The following table brings together 8 crystals that contain scandium, with effective electron mass and minimum direct gap for each, as calculated with r2SCAN in the program VASP. The structures themselves were not optimized in this step but had already been relaxed with PBEsol.

\begin{tabular}{lrrr}
\hline
crystal & structure & electron mass (mₑ) & minimum direct gap (eV) \\
\hline
Sc2InBN4 & Cm & 0.210 & 1.269 \\
ScAlBi2O6 & R3 & 0.550 & 3.431 \\
Ba2ScNbO6 & Pmm2 & 0.855 & 1.554 \\
Sc2AlGaO6 & P-6m2 & 0.583 & 4.013 \\
Sc2O3 & Ia-3 & 1.106 & 4.454 \\
YScAl2O6 & P4/mmm & 0.740 & 2.954 \\
Sc2O3 & P-3m1 & 0.911 & 4.485 \\
YSc2InN4 & R-3m & 0.417 & 1.969 \\
\hline
\end{tabular}

Broadly speaking, a larger minimum direct gap goes hand in hand with a larger effective electron mass in this table. The comparison between ScAlBi2O6 and Ba2ScNbO6 breaks the pattern. The minimum direct gap is 3.431 eV for ScAlBi2O6 and 1.554 eV for Ba2ScNbO6, but the effective electron mass of ScAlBi2O6, 0.550 mₑ, is smaller than the 0.855 mₑ found for Ba2ScNbO6. The largest minimum direct gap in the table belongs to Sc2O3 (P-3m1), at 4.485 eV, while Sc2InBN4 sits at the other end with 1.269 eV.